We ran PBE calculations in CP2K on 9 crystals that contain tellurium, and what you see in the table are the resulting minimum direct gaps. We took the structures as relaxed with PBEsol and then ran the calculations on them. The mean atomic mass is set by the formula alone, and the calculations don't enter into it.

```
crystal	mean atomic mass (u)	minimum direct gap (eV)
K4TeSe (R-3m)	60.49	2.1
Sc2GeTe2S2 (I-4m2)	68.84	0.5
K2BiSbTe4 (C2/m)	114.92	1.4
Hg2TeSe (P2)	151.94	0.5
MgHg2Te3 (I-4m2)	134.71	0.2
Pb6TeSe2S3 (C2/m)	135.41	0.3
CrWMoTeO12 (P4)	40.71	0.1
GaTlTeSe (Fmmm)	120.17	0.2
Ge5Te2Se2S (Cm)	80.84	0.3
```

For minimum direct gap, the two ends are K4TeSe at 2.1 eV and CrWMoTeO12 at 0.1 eV. Knowing the minimum direct gap of a crystal in this table doesn't really tell you much about its mean atomic mass.

Some of these crystals exist only on paper, and calculations like these cannot tell us which of them can be made.